Reflectance at 589 nm, extinction coefficient at 193 nm and refractive index at 193 nm of crystals that contain sulfur

For 6 crystals that contain sulfur, we calculated the reflectance at 589 nm, extinction coefficient at 193 nm and refractive index at 193 nm with mTASK, using VASP. The results are collected in the table below. The relaxation of the structures was carried out with r2SCAN, before the calculations reported here.

| crystal | reflectance at 589 nm (%) | extinction coefficient at 193 nm | refractive index at 193 nm |
|---|---|---|---|
| CdS (rock salt) | 20 | 2.35 | 1.480 |
| Cd3HgS4 (Pm-3m) | 21 | 2.14 | 1.422 |
| CdHgS2 (P4/mmm) | 23 | 2.02 | 1.382 |
| CdHg3S4 (Pm-3m) | 26 | 1.81 | 1.261 |
| HgS (rock salt) | 29 | 1.52 | 1.090 |
| Ga2TeSeS (Cc) | 17 | 1.48 | 2.199 |

If you rank the crystals by the reflectance at 589 nm, the ranking by the refractive index at 193 nm is the same list read backwards. The highest reflectance at 589 nm belongs to HgS, at 29 %. The lowest belongs to Ga2TeSeS, at 17 %.